For 7 nickel vacancies in crystals that contain oxygen we ran PBEsol calculations in the unnamed plane-wave code. The table shows the resulting maximum shift of a host atom, maximum atomic spin moment and outward shift of the neighbours.

```
crystal  crystal structure                        defect  max. shift of a host atom (Å)  max. spin moment of an atom (μB)  mean outward shift of neighbours (Å)
Al2NiO4             spinel  Ni vacancy, cell of 27 atoms                            0.1                               1.7                                  0.06
NiWO4                 P2/c  Ni vacancy, cell of 23 atoms                            0.2                               1.2                                  0.13
TiNiO3                 R-3  Ni vacancy, cell of 39 atoms                            0.2                               1.4                                  0.12
ZnNi3O4               R-3m  Ni vacancy, cell of 31 atoms                            0.2                               1.3                                  0.18
MgNiO3                 R-3  Ni vacancy, cell of 39 atoms                            0.2                               0.5                                  0.19
Na2NiO2               Immm  Ni vacancy, cell of 34 atoms                            0.3                               0.3                                  0.28
NiSb2O4           P4_2/mbc  Ni vacancy, cell of 27 atoms                            0.6                               1.4                                  0.19
```

- Crystals with a larger outward shift of the neighbours tend to have a larger maximum shift of a host atom as well, though not in every case.
- The tendency does not hold for the Ni vacancy in Na2NiO2 and the Ni vacancy in NiSb2O4. The outward shift of the neighbours of the Ni vacancy in Na2NiO2 is 0.28 Å and that of the Ni vacancy in NiSb2O4 is 0.19 Å, but the maximum shift of a host atom of the Ni vacancy in Na2NiO2 (0.3 Å) is smaller than that of the Ni vacancy in NiSb2O4 (0.6 Å).
- Among these crystals, the Ni vacancy in Na2NiO2 has the largest outward shift of the neighbours (0.28 Å) and the Ni vacancy in Al2NiO4 the smallest (0.06 Å).